# Maximum gap near the Fermi level and change in volume per atom of point defects in crystals that contain oxygen

This update covers 14 point defects in crystals that contain oxygen, with the maximum gap near the Fermi level and change in volume per atom of each calculated with LDA in Quantum ESPRESSO 7.5.

| crystal | crystal structure | defect | max. gap near the Fermi level (eV) | change in volume (%) |
|---|---|---|---|---|
| Y2Si2O7 | C2/m | 25% Sc | 4.847 | -3.3 |
| BaZrO3 | cubic perovskite | 25% Nb | 2.881 | -1.9 |
| NaNbO3 | R3c | Ti-doped, cell of 40 atoms | 2.371 | -0.6 |
| AlInO3 | R3c | Ge-doped, cell of 40 atoms | 2.307 | -0.3 |
| ZrTi3O8 | Pm | 12.5% F | 3.364 | 0.1 |
| SbPO5 | C2/c | N-doped, cell of 28 atoms | 1.841 | 0.7 |
| Si2CO6 | C2 | B-doped, cell of 36 atoms | 6.228 | 1.6 |
| Si3SnO8 | Cmmm | 12.5% N | 3.017 | 1.8 |
| SnSiO4 | Cmmm | Sb-doped, cell of 24 atoms | 1.390 | 1.8 |
| Sr3Ca2O5 | C2/m | Ba-doped, cell of 30 atoms | 3.033 | 1.9 |
| Li7TaO6 | R3 | 14.3% Ni | 0.868 | 2.3 |
| Sc2AlInO6 | R3 | Sn-doped, cell of 40 atoms | 3.223 | 3.1 |
| Zr2SiGeO8 | I-4 | La-doped, cell of 24 atoms | 3.966 | 5.6 |
| SrSnO3 | Imma | 16.7% S | 1.212 | 12.2 |

The maximum gap near the Fermi level is largest for B-doped Si2CO6 and smallest for Li7TaO6 with 14.3% Ni, with values of 6.228 eV and 0.868 eV. As far as this table goes, the change in volume per atom and the maximum gap near the Fermi level look unrelated. Averaged over the 5 crystals that contain silicon, the maximum gap near the Fermi level is 3.890 eV. The other crystals average 2.344 eV.